Results for crystals that contain lead: longitudinal speed of sound and Young's modulus

Listed are 17 crystals that contain lead with their longitudinal speed of sound and Young's modulus, as calculated in UPET with PET-OMat-S. Mean atomic masses were taken from the formulas and were not a result of the calculations.

```json
[
  {"crystal": "LaPb3 (Cu3Au type)", "longitudinal speed of sound (km/s)": 2.58, "Young's modulus (GPa)": 47.06, "mean atomic mass (u)": 190.1},
  {"crystal": "HgPb2Te2Se (I4/mmm)", "longitudinal speed of sound (km/s)": 2.62, "Young's modulus (GPa)": 43.37, "mean atomic mass (u)": 158.2},
  {"crystal": "SrMnPb2 (I4/mmm)", "longitudinal speed of sound (km/s)": 2.44, "Young's modulus (GPa)": 33.47, "mean atomic mass (u)": 139.2},
  {"crystal": "Pb2SeS (P4/mmm)", "longitudinal speed of sound (km/s)": 3.32, "Young's modulus (GPa)": 63.40, "mean atomic mass (u)": 131.4},
  {"crystal": "CdPb3Se4 (Pm-3m)", "longitudinal speed of sound (km/s)": 3.25, "Young's modulus (GPa)": 61.33, "mean atomic mass (u)": 131.2},
  {"crystal": "Cs4Sn3PbI12 (Pm)", "longitudinal speed of sound (km/s)": 1.85, "Young's modulus (GPa)": 11.79, "mean atomic mass (u)": 130.9},
  {"crystal": "Pb3SeS2 (P-3m1)", "longitudinal speed of sound (km/s)": 3.27, "Young's modulus (GPa)": 63.99, "mean atomic mass (u)": 127.4},
  {"crystal": "CdPb3Se2S2 (R-3m)", "longitudinal speed of sound (km/s)": 3.17, "Young's modulus (GPa)": 45.66, "mean atomic mass (u)": 119.5},
  {"crystal": "CdCu2Pb (Heusler)", "longitudinal speed of sound (km/s)": 2.75, "Young's modulus (GPa)": 15.33, "mean atomic mass (u)": 111.7},
  {"crystal": "MgPbTeSe (P3m1)", "longitudinal speed of sound (km/s)": 2.69, "Young's modulus (GPa)": 7.27, "mean atomic mass (u)": 109.5},
  {"crystal": "Ge3PbTe2SeS (Pm)", "longitudinal speed of sound (km/s)": 2.93, "Young's modulus (GPa)": 38.54, "mean atomic mass (u)": 98.9},
  {"crystal": "Ba4SnPb3S8 (P1)", "longitudinal speed of sound (km/s)": 3.05, "Young's modulus (GPa)": 36.88, "mean atomic mass (u)": 96.6},
  {"crystal": "Mg3SnPb2Se6 (C2/m)", "longitudinal speed of sound (km/s)": 3.89, "Young's modulus (GPa)": 70.52, "mean atomic mass (u)": 90.0},
  {"crystal": "MgPbAsP (I2_12_12_1)", "longitudinal speed of sound (km/s)": 3.68, "Young's modulus (GPa)": 47.34, "mean atomic mass (u)": 84.4},
  {"crystal": "MgGePb2N4 (Aem2)", "longitudinal speed of sound (km/s)": 4.07, "Young's modulus (GPa)": 66.71, "mean atomic mass (u)": 70.9},
  {"crystal": "Si4Ge3SnPbC3 (Cm)", "longitudinal speed of sound (km/s)": 4.95, "Young's modulus (GPa)": 89.43, "mean atomic mass (u)": 57.7},
  {"crystal": "Si3Ge2PbC2 (P3m1)", "longitudinal speed of sound (km/s)": 5.42, "Young's modulus (GPa)": 128.80, "mean atomic mass (u)": 57.6}
]
```

In most pairs of crystals, the one with the higher Young's modulus also had the higher longitudinal speed of sound. LaPb3 and Ba4SnPb3S8 did not fit the tendency. LaPb3 had the higher Young's modulus, 47.06 GPa against 36.88 GPa, and still the lower longitudinal speed of sound, 2.58 km/s against 3.05 km/s. Likewise, SrMnPb2 had a higher Young's modulus than MgPbTeSe (33.47 GPa against 7.27 GPa), while the longitudinal speed of sound of SrMnPb2 (2.44 km/s) was lower than that of MgPbTeSe (2.69 km/s). Averaged over the 4 crystals that contain germanium, the Young's modulus was 80.87 GPa. For the rest it was 42.11 GPa. Of the crystals listed, Si3Ge2PbC2 had the highest Young's modulus, 128.80 GPa, and MgPbTeSe the lowest Young's modulus, 7.27 GPa.

Some of the crystals considered exist only on paper, and calculations of this kind do not show which of them can be made.